Band gap, density and volume per atom across crystals of space group Imma

Calculations with LAK in VASP 6.6.1 gave the band gap, density and volume per atom listed here. The table holds 12 crystals of space group Imma. Mean atomic mass comes from the formula alone. No calculation is needed.

```
crystal   mean atomic mass (u)  band gap (eV)  density (g/cm³)  volume per atom (Å³)
LiCuPt                      89           0.00            9.424                  15.6
LiCuAu                      89           0.00            8.695                  17.0
BaPbO3                      79           0.36            7.965                  16.4
SrHfO3                      63           4.76            7.539                  13.8
SrPbO3                      69           0.71            7.421                  15.3
LaAlO3                      43           4.34            6.386                  11.1
SrSnO3                      51           2.70            6.263                  13.5
LiCuPd                      59           0.00            6.133                  16.0
LiCuAg                      59           0.00            5.615                  17.6
HfSnS4                      71           1.04            4.901                  24.0
NaMnFeO4                    28           0.82            4.171                  11.2
MgH2                         9           3.16            0.887                  16.4
```

The highest density in the table belongs to LiCuPt. The lowest belongs to MgH2. Mean atomic mass and density tend to go together. Where the mean atomic mass is higher, the density is usually higher too. The tendency does not hold for HfSnS4 and LaAlO3. The mean atomic mass is 71 u for HfSnS4 and 43 u for LaAlO3. The density is 4.901 g/cm³ for HfSnS4 and 6.386 g/cm³ for LaAlO3, so lower for HfSnS4. HfSnS4 has the heavier atoms, yet it is the less dense of the two. Its atoms simply need more room, with 24.0 Å³ each against 11.1 Å³ in LaAlO3. Since density is mean atomic mass over volume per atom, nothing else is needed to explain it.